Calculated volume per atom and density of crystals of space group P-6m2

Calculations with PET-MAD-S 1.6 in UPET 0.3.1 provided the volume per atom and density of 12 crystals of space group P-6m2, which are listed in the table below. Not all of these crystals are necessarily accessible in practice. The calculations do not address this, and some exist only on paper.

| crystal | volume per atom (Å³) | density (g/cm³) |
|---|---|---|
| InAu4Ge | 18.650 | 14.47 |
| WMo2N3 | 10.115 | 11.43 |
| WMoSb2 | 19.704 | 11.03 |
| Ag3Pd | 16.723 | 10.67 |
| InAg4Ge | 18.565 | 9.23 |
| InCu4Ge | 14.065 | 8.69 |
| ZrMoCS | 14.060 | 6.83 |
| GaInSn4P2 | 24.128 | 6.21 |
| Ti2Pb2P3Cl3 | 20.985 | 5.61 |
| La2BrNF2 | 21.033 | 5.39 |
| CaCdAsCl | 28.532 | 3.82 |
| Mg2PCl | 22.842 | 2.09 |

Of all entries, InAu4Ge shows the highest density and Mg2PCl the lowest, with values of 14.47 g/cm³ and 2.09 g/cm³. The volume per atom and the density tend to move in opposite directions: where the volume per atom is larger, the density is mostly lower. The trend does not hold for InAu4Ge and ZrMoCS. Although the volume per atom of InAu4Ge is larger, at 18.650 Å³ compared with 14.060 Å³, its density is higher: 14.47 g/cm³ against 6.83 g/cm³. The higher density of InAu4Ge despite its larger volume per atom follows from its mean atomic mass, 162.55 u compared with 57.81 u for ZrMoCS. Splitting the table by whether the crystals contain chlorine gives a mean density of 3.84 g/cm³ for those 3 and 9.33 g/cm³ for the rest.